Here 12 crystals that contain bismuth appear with their volume per atom and net spin moment per atom, each computed with PBE+U using VASP.

```
crystal      structure  volume per atom (Å³)  net moment per atom (μB)
LiV2BiO7          P2_1                  16.5                       0.0
Eu2Bi2O5        P2_1/c                  17.8                       1.6
Mn3BiF12         Im-3m                  17.0                       0.8
Eu3AlBi3          Cmce                  36.1                       3.0
Sr4V2BiO9           Cm                  14.4                       0.2
CrCo3Bi4O12         R3                  12.8                       0.1
Li4Co3BiO8        C2/m                  10.0                       0.1
CsRb2EuBi4        Cmcm                  45.7                       0.9
EuBiClO2          Cmcm                  20.7                       1.4
Eu5Si2Bi2         Cmce                  32.9                       4.0
Fe2SnBi3O8        Ama2                  16.7                       0.1
Sr5Fe2BiO10     I4/mmm                  14.7                       0.5
```

Of all entries, Eu5Si2Bi2 reaches the largest net spin moment per atom (4.0 μB), while LiV2BiO7 stays at the smallest (0.0 μB). In most pairs of crystals, the one with the larger volume per atom also has the larger net spin moment per atom.

LiV2BiO7 breaks the pattern relative to Sr4V2BiO9. Its volume per atom is larger (16.5 Å³ against 14.4 Å³), and still its net spin moment per atom is smaller (0.0 μB against 0.2 μB). CsRb2EuBi4 and Eu2Bi2O5 form one more exception. CsRb2EuBi4 has the larger volume per atom, 45.7 Å³ against 17.8 Å³, but the net spin moment per atom of CsRb2EuBi4, at 0.9 μB, is smaller than the 1.6 μB we find for Eu2Bi2O5. The 5 crystals that contain europium have a mean net spin moment per atom of 2.2 μB, the others one of 0.3 μB.